# Ionisation energy and net spin moment per atom of films with (001) faces

For 10 films with (001) faces, we calculated the ionisation energy and net spin moment per atom with PBEsol, using the unnamed code, and collect the results here.

```
crystal            crystal structure                     film  ionisation energy (eV)  net moment per atom (μB)
Ba2CuP2Se2O6(001)                  –  13 Å, Se at the surface                    5.91                     0.077
Na2LiNi3O6(001)                  P-1                    6.2 Å                    3.44                     0.250
Zn2CuAs2O8(001)                  P-1                   18.8 Å                    7.08                     0.077
GdGaO3(001)                     C2/m                    5.8 Å                    6.78                     1.400
GdNbO4(001)                   I4_1/a                   11.0 Å                    7.13                     1.167
SrCoGe2O6(001)                  C2/c                    7.9 Å                    4.40                     0.300
Ba2CuP2O8(001)                  C2/m                   13.2 Å                    5.00                     0.077
GdScO3(001)                     Pnma                   10.9 Å                    5.58                     1.400
NiWO4(001)                      P2/c                    9.8 Å                    6.29                     0.333
LiCu2F5(001)                    Cmcm                    4.9 Å                    7.43                     0.249
```

The ionisation energy of Zn2CuAs2O8(001) is 7.08 eV and that of GdNbO4(001) is 7.13 eV, nearly equal, but the net spin moments per atom differ clearly, 0.077 μB versus 1.167 μB. Here the net spin moment per atom does not follow the ionisation energy in any obvious way. Averaged over the 3 entries that contain gadolinium, the net spin moment per atom is 1.322 μB. For the rest it is 0.195 μB.